Here we gather the calculated longitudinal speed of sound, transverse speed of sound, volume per atom and Poisson's ratio of 12 crystals of four elements. Every value was obtained with PET-OMat-S using UPET.

| crystal | structure | longitudinal speed of sound (km/s) | transverse speed of sound (km/s) | volume per atom (Å³) | Poisson's ratio |
|---|---|---|---|---|---|
| CoCuPdSn | Pmm2 | 4.192 | 1.9 | 14.732 | 0.3695 |
| In3AsPN | P3m1 | 4.273 | 2.2 | 23.767 | 0.3127 |
| Ti2FeNiSn2 | P-4m2 | 4.849 | 2.3 | 17.802 | 0.3473 |
| SrEuMg4Sb4 | P2/m | 3.967 | 2.4 | 30.311 | 0.2206 |
| Ni5Ru3Si2Ge2 | P3m1 | 5.526 | 2.4 | 12.262 | 0.3790 |
| VNi2PtSi4 | Pm | 5.575 | 2.6 | 13.941 | 0.3664 |
| Co2Pt2Si3Ge | Pm | 5.211 | 2.7 | 13.845 | 0.3105 |
| CoPdSiGe | Pm | 5.479 | 2.8 | 14.039 | 0.3225 |
| MnFeNi5Pt | Immm | 5.368 | 3.0 | 11.865 | 0.2802 |
| HfTiNbN3 | P-3m1 | 6.929 | 3.8 | 10.798 | 0.2895 |
| TaNbAl2O8 | Imm2 | 7.371 | 3.8 | 10.654 | 0.3145 |
| AlInB2N4 | P-4m2 | 9.018 | 5.2 | 9.173 | 0.2500 |

The table suggests that the longitudinal speed of sound runs against the volume per atom, so that a larger volume per atom generally goes along with a lower longitudinal speed of sound. Compare VNi2PtSi4 with MnFeNi5Pt: VNi2PtSi4 has the larger volume per atom, 13.941 Å³ against 11.865 Å³, while its longitudinal speed of sound of 5.575 km/s is higher than the 5.368 km/s of MnFeNi5Pt. Another case runs against the tendency too. The volume per atom of CoPdSiGe is larger than that of Co2Pt2Si3Ge, 14.039 Å³ as against 13.845 Å³, but CoPdSiGe shows a higher longitudinal speed of sound, 5.479 km/s as opposed to 5.211 km/s. Of all the crystals in the table, SrEuMg4Sb4 has the largest volume per atom, at 30.311 Å³, whereas AlInB2N4 has the smallest volume per atom, at 9.173 Å³.